The table lists the maximum atomic spin moment and maximum gap near the Fermi level of 10 point defects in crystals that contain oxygen, calculated with PBE in CP2K. The geometries were taken from an earlier relaxation with PBEsol.

```
crystal    crystal structure                      defect  max. spin moment of an atom (μB)  max. gap near the Fermi level (eV)
ZrO2                P4_2/nmc  Cl-doped, cell of 24 atoms                             0.504                                3.27
ScAl2GaO6                 R3  Ge-doped, cell of 40 atoms                             0.666                                2.72
SiGe2SnO8                 C2  Ga-doped, cell of 24 atoms                             0.455                                2.31
SnSe2O6               P2_1/c                     8.33% N                             0.877                                1.65
LaNbSi2O8              I-4m2  Fe-doped, cell of 48 atoms                             3.141                                1.62
Ba2HfTiO6               P4mm   N-doped, cell of 30 atoms                             0.846                                1.54
Li8SnO6                  R-3                    6.25% Pb                             0.387                                1.47
SrTiO3      cubic perovskite   N-doped, cell of 40 atoms                             0.691                                1.19
HfGeO4                Pmn2_1   V-doped, cell of 24 atoms                             1.048                                0.88
GeO2                    Pbcn  Ag-doped, cell of 24 atoms                             0.328                                0.76
```

Of the crystals listed, Fe-doped LaNbSi2O8 had the largest maximum atomic spin moment (3.141 μB) and Ag-doped GeO2 the smallest (0.328 μB). The values gave no indication of a clear link between the maximum atomic spin moment and the maximum gap near the Fermi level.